The table lists 13 crystals of three elements together with their density, elastic constant C33, Debye temperature and shear modulus. All values were calculated with SevenNet-l3i5 in SevenNet.

```json
[
  {"crystal": "PbGeO3", "structure": "R3c", "density (g/cm³)": 9.2, "C33 (GPa)": 257, "elastic Debye temperature (K)": 373, "shear modulus (GPa)": 60},
  {"crystal": "MgCdO2", "structure": "P4/nmm", "density (g/cm³)": 5.9, "C33 (GPa)": 199, "elastic Debye temperature (K)": 453, "shear modulus (GPa)": 57},
  {"crystal": "B5SbAs4", "structure": "R3m", "density (g/cm³)": 5.4, "C33 (GPa)": 214, "elastic Debye temperature (K)": 454, "shear modulus (GPa)": 60},
  {"crystal": "ZrAl6W", "structure": "P4/mmm", "density (g/cm³)": 5.6, "C33 (GPa)": 211, "elastic Debye temperature (K)": 369, "shear modulus (GPa)": 44},
  {"crystal": "HfNiO3", "structure": "R-3", "density (g/cm³)": 8.3, "C33 (GPa)": 212, "elastic Debye temperature (K)": 402, "shear modulus (GPa)": 61},
  {"crystal": "Zr4SiO10", "structure": "R-3m", "density (g/cm³)": 5.7, "C33 (GPa)": 319, "elastic Debye temperature (K)": 468, "shear modulus (GPa)": 54},
  {"crystal": "ScAl3O6", "structure": "R3", "density (g/cm³)": 3.9, "C33 (GPa)": 346, "elastic Debye temperature (K)": 839, "shear modulus (GPa)": 112},
  {"crystal": "GeSnO4", "structure": "P-42_1m", "density (g/cm³)": 6.3, "C33 (GPa)": 435, "elastic Debye temperature (K)": 591, "shear modulus (GPa)": 101},
  {"crystal": "ScAlO3", "structure": "R3c", "density (g/cm³)": 4.0, "C33 (GPa)": 255, "elastic Debye temperature (K)": 756, "shear modulus (GPa)": 96},
  {"crystal": "Al3GaSe6", "structure": "R-3", "density (g/cm³)": 4.7, "C33 (GPa)": 71, "elastic Debye temperature (K)": 257, "shear modulus (GPa)": 22},
  {"crystal": "CdPtCl6", "structure": "R-3", "density (g/cm³)": 4.6, "C33 (GPa)": 49, "elastic Debye temperature (K)": 184, "shear modulus (GPa)": 11},
  {"crystal": "HfGeO4", "structure": "I-4m2", "density (g/cm³)": 6.9, "C33 (GPa)": 241, "elastic Debye temperature (K)": 407, "shear modulus (GPa)": 55},
  {"crystal": "InCu3O2", "structure": "R-3m", "density (g/cm³)": 6.0, "C33 (GPa)": 67, "elastic Debye temperature (K)": 182, "shear modulus (GPa)": 11}
]
```

Next we compare the Debye temperature with the shear modulus. Crystals with a higher Debye temperature mostly have a higher shear modulus as well. An example against the trend is Zr4SiO10 compared with HfNiO3. With 468 K against 402 K, Zr4SiO10 has the higher Debye temperature. Its shear modulus, however, is lower: 54 GPa against 61 GPa. Some crystals here contain oxygen, namely 9 of them. Their shear modulus averages 67 GPa. The rest average 34 GPa.